**Crystals of space group Fm-3m that contain magnesium compared by density of states near the Fermi level and formation energy**

Calculated values only: density of states near the Fermi level and formation energy of 6 crystals of space group Fm-3m that contain magnesium, obtained with Quantum ESPRESSO at the PBE level. Mean atomic mass follows from the chemical formula alone and is given for comparison.

```
crystal	DOS within 0.2 eV of the Fermi level (states/eV per atom)	formation energy (eV/atom)	mean atomic mass (u)
Mg7Ti	0.59	0.0844	27.25
Mg7V	0.75	0.1715	27.63
Mg7Mn	0.68	0.1201	28.13
Mg7Hf	0.89	0.0909	43.58
Sr2MgReO6	0.37	-2.4685	48.17
LaMg3	0.52	-0.1331	52.96
```

Of all entries, Mg7Hf has the highest density of states near the Fermi level (0.89 states/eV per atom) and Sr2MgReO6 the lowest (0.37 states/eV per atom). A higher density of states near the Fermi level tends to come with a higher formation energy in this set. Compare Mg7Hf with Mg7V. The density of states near the Fermi level of Mg7Hf is 0.89 states/eV per atom, that of Mg7V 0.75 states/eV per atom, and yet the formation energy of Mg7Hf (0.0909 eV/atom) is lower than that of Mg7V (0.1715 eV/atom).